This table holds 9 crystals that contain platinum. Each row gives the volume per atom and net spin moment per atom outside the frozen 4f shells, calculated with PBE+U in VASP 6.6.1. These results say nothing about whether each crystal can be made. Some of the crystals exist only on paper.

```
crystal               volume per atom (Å³)  net moment per atom, without frozen 4f (μB)
Eu3Tb5In2Pt2 (F-43m)                 29.20                                          1.9
EuEr2Pt2 (P4/mbm)                    24.31                                          1.5
SmEu2Pt7Sb4 (C2/m)                   21.91                                          1.0
Eu2TmGa9Pt2 (Immm)                   19.79                                          1.0
NdEu2Pt9 (R-3m)                      19.36                                          1.2
GdTbPt2Si4 (Immm)                    18.33                                          0.0
Pr2NiPtO6 (P2_1/c)                   12.61                                          0.2
Dy2CoPtO6 (P2_1/c)                   11.78                                          0.3
Ho2CoPtO6 (P2_1/c)                   11.69                                          0.3
```

The net spin moment per atom outside the frozen 4f shells of Eu3Tb5In2Pt2 is 1.9 μB. This is the largest value here. The smallest value belongs to GdTbPt2Si4, at 0.0 μB. As a rule, a larger net spin moment per atom outside the frozen 4f shells comes with a larger volume per atom. The rule is a tendency, not a law. GdTbPt2Si4 has a net spin moment per atom outside the frozen 4f shells of 0.0 μB and a volume per atom of 18.33 Å³. Ho2CoPtO6 has a larger net spin moment per atom outside the frozen 4f shells, 0.3 μB. Its volume per atom, 11.69 Å³, is nonetheless smaller. This pair goes against the trend. The 5 crystals that contain europium have a mean net spin moment per atom outside the frozen 4f shells of 1.3 μB. The others have a mean of 0.2 μB.